Calculated density of states near the Fermi level and change in volume per atom of point defects in crystals that contain boron

Here we collect calculated density of states near the Fermi level and change in volume per atom for 15 point defects in crystals that contain boron. The calculations used PBEsol and were run in VASP 6.6.1.

<table>
<tr><th>crystal</th><th>crystal structure</th><th>defect</th><th>DOS within 0.4 eV of the Fermi level (states/eV per atom)</th><th>change in volume (%)</th></tr>
<tr><td>InBP2</td><td>P3m1</td><td>Cd-doped, cell of 36 atoms</td><td>0.17</td><td>-1.082</td></tr>
<tr><td>ReB2</td><td>P6_3/mmc</td><td>W-doped, cell of 24 atoms</td><td>0.22</td><td>0.492</td></tr>
<tr><td>Ta3B4</td><td>Immm</td><td>Zr-doped, cell of 35 atoms</td><td>0.25</td><td>0.800</td></tr>
<tr><td>WB2</td><td>P6_3/mmc</td><td>12.5% N</td><td>0.31</td><td>2.307</td></tr>
<tr><td>FeB4</td><td>Pnnm</td><td>6.25% C</td><td>0.37</td><td>-0.598</td></tr>
<tr><td>Mo5B6</td><td>Cmmm</td><td>10% V</td><td>0.40</td><td>-1.138</td></tr>
<tr><td>Pd3B</td><td>Pnma</td><td>25% C</td><td>0.42</td><td>-0.070</td></tr>
<tr><td>CoMo3B3</td><td>Cmcm</td><td>Pd-doped, cell of 42 atoms</td><td>0.45</td><td>1.347</td></tr>
<tr><td>FeNiB2</td><td>Amm2</td><td>Co-doped, cell of 24 atoms</td><td>0.46</td><td>-0.443</td></tr>
<tr><td>TiB</td><td>Pnma</td><td>6.25% Hf</td><td>0.53</td><td>1.505</td></tr>
<tr><td>YNi4B</td><td>P6/mmm</td><td>25% Sc</td><td>0.55</td><td>-1.439</td></tr>
<tr><td>Cr3MoB4</td><td>Amm2</td><td>16.7% W</td><td>0.61</td><td>3.249</td></tr>
<tr><td>YRu3B2</td><td>P6/mmm</td><td>16.7% Lu</td><td>0.65</td><td>-0.220</td></tr>
<tr><td>Ni2B</td><td>I4/mcm</td><td>6.25% Co</td><td>0.70</td><td>-0.154</td></tr>
<tr><td>Fe3CoB4</td><td>Amm2</td><td>Mn-doped, cell of 24 atoms</td><td>0.71</td><td>0.575</td></tr>
</table>

The density of states near the Fermi level is highest for Mn-doped Fe3CoB4 (0.71 states/eV per atom) and lowest for Cd-doped InBP2 (0.17 states/eV per atom). Sorting the table by density of states near the Fermi level does not bring the change in volume per atom into any recognizable order.